## Summary of band gaps for crystals of space group P-4m2

This table holds calculated band gaps for 13 crystals of space group P-4m2, obtained with PBE in Elk. Before these calculations, the crystal structures were relaxed with PBEsol. The mean atomic mass was not a calculated result but followed from the formula. With PBE, calculated band gaps tend to come out smaller than measured values.

```
crystal  mean atomic mass (u)  band gap (eV)
In2PN                    68.7          0.000
SiGeSn2                  84.5          0.000
Zn2SeS                   60.4          1.667
GaInAsP                  72.6          0.434
YNbO4                    41.0          1.709
LuTaSe4                 112.0          0.000
Ga2BiAs                 105.8          0.000
ZrHfO4                   55.6          4.272
GaInN2                   53.1          0.366
ScInN2                   46.9          1.324
GePb2C                  124.8          0.000
Pb2NCl                  116.0          0.000
NbInO4                   45.3          2.046
```

As a tendency, crystals with a larger band gap showed a lower mean atomic mass. Zn2SeS and GaInN2 went against this. Zn2SeS had the larger band gap, 1.667 eV against 0.366 eV, but its mean atomic mass, 60.4 u, was higher than the 53.1 u of GaInN2. The tendency also failed for ZrHfO4 and YNbO4. Here ZrHfO4 was the crystal with the larger band gap, 4.272 eV compared with 1.709 eV, and still its mean atomic mass was higher than that of YNbO4: 55.6 u against 41.0 u.